### Single layers and their maximum atomic spin moment and work function

I ran r2SCAN calculations in GPAW for 7 single layers. The table gives their maximum atomic spin moment and work function.

| crystal | max. spin moment of an atom (μB) | work function (eV) |
|---|---|---|
| FeCl2 | 3.5 | 5.356 |
| FeBr2 | 3.5 | 5.187 |
| VCl3 | 1.8 | 6.436 |
| HfVTeSeS2 | 1.4 | 5.626 |
| HfVSe2S2 | 1.3 | 6.001 |
| VSe2 | 1.3 | 5.351 |
| TiBr3 | 0.8 | 5.241 |

Maximum atomic spin moment and work function don't seem to be related here in any clear way. The mean work function is 5.854 eV for the 4 crystals that contain vanadium. It is 5.261 eV for all others. VCl3 comes out with the largest work function, 6.436 eV. At the other end is FeBr2, with 5.187 eV.